We calculated the minimum optical phonon frequency and volume per atom of 8 crystals of space group P6_3/mmc that contain tin. The method was PET-MAD-S 1.6, and the program was UPET 0.3.1. Unlike the other columns, the mean atomic mass follows directly from the formula.

| crystal | min. optical phonon at Γ (cm⁻¹) | volume per atom (Å³) | mean atomic mass (u) |
|---|---|---|---|
| Ti2SnC | 60 | 14.97 | 57 |
| Nb2SnC | 66 | 15.97 | 79 |
| Hf2SnC | 53 | 17.34 | 122 |
| Zr2SnC | 49 | 18.16 | 78 |
| TaSnS2 | 16 | 21.11 | 91 |
| CuAu2Sn3 | 28 | 21.48 | 136 |
| Li2MgSn | 23 | 21.60 | 39 |
| MgSn3 | −39 | 25.46 | 95 |

The minimum optical phonon frequency is highest for Nb2SnC (66 cm⁻¹) and lowest for MgSn3 (−39 cm⁻¹). As a rule, the minimum optical phonon frequency is lower where the volume per atom is larger. The rule does not always hold. Among the departures from this tendency is Nb2SnC. Its volume per atom of 15.97 Å³ exceeds the 14.97 Å³ of Ti2SnC, whereas its minimum optical phonon frequency (66 cm⁻¹) is higher than the 60 cm⁻¹ found for Ti2SnC.

Look for negative numbers in the frequency column. Each one is an imaginary frequency. A structure with such a frequency is not stable in this form.